**Calculated elastic constant C33, band gap and elastic constant C44 of crystals of space group R-3m**

For this report I calculated the elastic constant C33, band gap and elastic constant C44 of 12 crystals of space group R-3m, using PBEsol in VASP, and the results are gathered in the table below. With PBEsol, calculated band gaps tend to be smaller than the measured values.

```
crystal,C33 (GPa),band gap (eV),C44 (GPa)
K4HgAs2,40.0,0.74,5
Ca2AuBrO2,112.2,2.79,17
CsScCl4,39.7,2.77,18
RbBiTe2,43.9,1.03,18
BaHgF4,109.2,2.22,24
YTlS2,90.4,1.35,31
As,57.6,0.00,51
Al3Cu,157.7,0.00,53
MgGeO2,278.2,0.91,55
NaTiO2,240.4,0.00,72
VAlC2,459.9,0.00,131
ZrTaC2,523.9,0.00,233
```

There is a general tendency for the band gap to be smaller where the elastic constant C44 is higher. BaHgF4 and K4HgAs2 are a case where the tendency fails, since BaHgF4 has the higher elastic constant C44 (24 GPa compared with 5 GPa) but a band gap that is larger (2.22 eV compared with 0.74 eV).